### Comparing crystals that contain selenium by mean nearest-neighbour distance, formation energy and band gap

Using VASP and PBE, we calculated the mean nearest-neighbour distance, formation energy and band gap for 19 crystals that contain selenium, and the table shows the results. Unlike the other properties, the mean atomic mass needs no calculation beyond simple arithmetic, since it comes straight from the formula.

```
crystal,structure,mean nearest-neighbour distance (Å),formation energy (eV/atom),mean atomic mass (u),band gap (eV)
Hg2TeSe,P4/mmm,2.98,-0.01,151.9,0.0
Hg4Te2SeS,Pm,2.70,-0.14,146.1,0.0
Hg5PbTe5Se,P3m1,2.87,-0.16,160.6,0.0
Ge2BiSbTe2Se3,Cm,2.69,-0.18,107.6,0.0
La2MoSbSe2,P-4m2,2.95,-0.93,108.9,0.0
ZrSiSe,P4/nmm,2.69,-1.09,66.1,0.0
Sc2GaInSe6,P-3m1,2.67,-0.89,74.8,0.0
Li2ZnSeO,P4/mmm,2.16,-1.32,34.8,0.2
Zr3TiSe8,Amm2,2.58,-1.17,79.4,0.5
Mg2Hg2SeS3,P3m1,2.53,-0.74,78.1,0.5
Ga2Tl2Te3Se,Pma2,2.81,-0.41,126.2,0.5
Pb4Te2SeS,P2/m,3.12,-0.47,149.4,0.6
Mg3SnPb2Se6,C2/m,2.86,-0.84,90.0,0.7
MgPb4Te2Se3,Cm,2.93,-0.58,134.5,0.8
Mg2CdSe3,P-3m1,2.78,-0.97,66.3,0.9
ZrCdSeC,P3m1,2.24,0.03,73.7,0.9
Mg8Te3Se2S3,Pm,2.57,-1.14,52.0,1.7
Na3YMgSe4,P-43m,2.76,-1.13,55.3,2.1
CaAl4PbSe8,P422,2.53,-1.00,70.5,2.4
```

Of all the crystals here, Pb4Te2SeS has the largest mean nearest-neighbour distance (3.12 Å) and Li2ZnSeO the smallest (2.16 Å). A larger mean nearest-neighbour distance mostly comes with a higher mean atomic mass. Not every crystal fits. Na3YMgSe4 has a mean nearest-neighbour distance of 2.76 Å and Mg2Hg2SeS3 one of 2.53 Å, so the mean nearest-neighbour distance of Na3YMgSe4 is larger. Yet the mean atomic mass of Na3YMgSe4 is lower: 55.3 u against 78.1 u. A further case involves Mg2CdSe3 and Zr3TiSe8: although Mg2CdSe3 has the larger mean nearest-neighbour distance, 2.78 Å to the 2.58 Å of Zr3TiSe8, the mean atomic mass of Mg2CdSe3 is lower, 66.3 u against 79.4 u. These calculations say nothing about whether each crystal can be made in practice. Some of them exist only on paper.